Calculated volume per atom, density and band gap for crystals that contain magnesium

HSE06 calculations in the unnamed code supplied the volume per atom, density and band gap of the 19 crystals that contain magnesium in the following table. Unlike the other quantities, the mean atomic mass requires no calculation beyond the formula.

| crystal | structure | volume per atom (Å³) | density (g/cm³) | band gap (eV) | mean atomic mass (u) |
|---|---|---|---|---|---|
| MgHgO2 | R-3m | 13.429 | 7.94 | 3.3 | 64.22 |
| MgSn2Pb2Se5 | Imm2 | 26.935 | 6.60 | 0.4 | 107.10 |
| Mg3HgTe4 | P-43m | 34.131 | 4.77 | 2.0 | 97.99 |
| MgSiAs2 | I-42d | 23.417 | 3.59 | 1.8 | 50.56 |
| Mg6Te5Se | C2/m | 25.116 | 4.75 | 1.2 | 71.90 |
| MgVO2 | C2/m | 9.593 | 4.64 | 2.9 | 26.81 |
| MgNi2Te3 | P6_322 | 20.559 | 7.06 | 0.0 | 87.42 |
| Mg3N2 | R-3c | 11.903 | 2.82 | 2.3 | 20.19 |
| MgCd2HgSe4 | I-42m | 28.413 | 5.59 | 1.6 | 95.70 |
| Mg2Zr3TiO10 | Cm | 12.870 | 4.28 | 5.1 | 33.13 |
| MgAg2SiSe4 | I-42m | 25.375 | 4.78 | 1.8 | 73.00 |
| CaMg3Se4 | Cm | 28.504 | 3.12 | 3.5 | 53.61 |
| MgP2O6 | C2/m | 11.414 | 2.95 | 7.2 | 20.25 |
| MgHgS2 | Cm | 24.221 | 4.95 | 2.0 | 72.25 |
| MgZnC2N4 | P2/m | 10.834 | 3.25 | 3.4 | 21.22 |
| MgZn3Se4 | Cc | 23.968 | 4.64 | 2.6 | 67.04 |
| Mg2GeSnSe6 | R3 | 23.380 | 5.07 | 0.7 | 71.38 |
| MgCu2SiSe4 | I-42m | 22.242 | 4.62 | 2.0 | 61.92 |
| MgGa3Pt | I4mm | 17.855 | 7.97 | 0.0 | 85.71 |

- Sorting the table by band gap shows the mean atomic mass decreasing for the most part.
- An exception is Mg3HgTe4: its band gap is larger than that of Mg2GeSnSe6 (2.0 eV against 0.7 eV), yet its mean atomic mass is higher (97.99 u against 71.38 u).
- The same holds for CaMg3Se4 relative to Mg3N2. Its band gap is larger (3.5 eV against 2.3 eV), while its mean atomic mass is higher (53.61 u against 20.19 u).
- For the 4 crystals that contain oxygen, the mean band gap comes to 4.6 eV. The remaining crystals average 1.7 eV.